**Crystals that contain tin: shear modulus and formation energy**

Below are 7 crystals that contain tin with their shear modulus and formation energy. The values come from PET-MAD-S 1.6+D3(BJ) calculations in UPET.

| crystal | structure | shear modulus (GPa) | formation energy (eV/atom) |
|---|---|---|---|
| MgSn2Br6 | P-31m | 12 | -1.2361 |
| SnS2 | CdI2 type | 23 | -0.6013 |
| SiGe4SnN8 | Pm | 74 | -0.2925 |
| Sn2BrN | Pmn2_1 | 22 | -0.2159 |
| Cs2SnF6 | Fm-3m | 19 | -3.0401 |
| HfSnSe3S | P3m1 | 21 | -1.0694 |
| TiSn2Se2S4 | P3m1 | 23 | -0.8340 |

Crystals with a higher shear modulus mostly have a higher formation energy as well. The tendency does not hold for SnS2 and Sn2BrN. Although SnS2 has the higher shear modulus of the two (23 GPa, 22 GPa), its formation energy of -0.6013 eV/atom is lower than the -0.2159 eV/atom of Sn2BrN. The formation energy ranges from -3.0401 eV/atom for Cs2SnF6 to -0.2159 eV/atom for Sn2BrN.